Below are LDA results for 6 films that contain germanium. The calculations were run in SIESTA 5.4.2 and give the ionisation energy and minimum direct gap of each crystal. The geometries used here come from an earlier relaxation with PBE.

| crystal | crystal structure | film | ionisation energy (eV) | minimum direct gap (eV) |
|---|---|---|---|---|
| SiGeSn2(11-20) | P3m1 | 4.3 Å, H-capped | 5.40 | 2.54 |
| Ge3Sn(100) | Pmn2_1 | 6.3 Å, H-capped | 5.06 | 1.72 |
| SiGe(11-20) | P3m1 | 5.9 Å, H-capped | 4.81 | 1.46 |
| Si3Ge(010) | Imm2 | 6.4 Å, H-capped | 4.76 | 1.05 |
| CaGaGeH(11-20) | P3m1 | 6.2 Å | 4.17 | 0.50 |
| Ge2SiN4(010) | P2_1/m | 4.6 Å | 6.17 | 0.48 |

Knowing the ionisation energy of a crystal in this table does not help predict its minimum direct gap. The minimum direct gap of SiGeSn2(11-20) is the largest in this set, at 2.54 eV. At the other end, Ge2SiN4(010) has a minimum direct gap of 0.48 eV.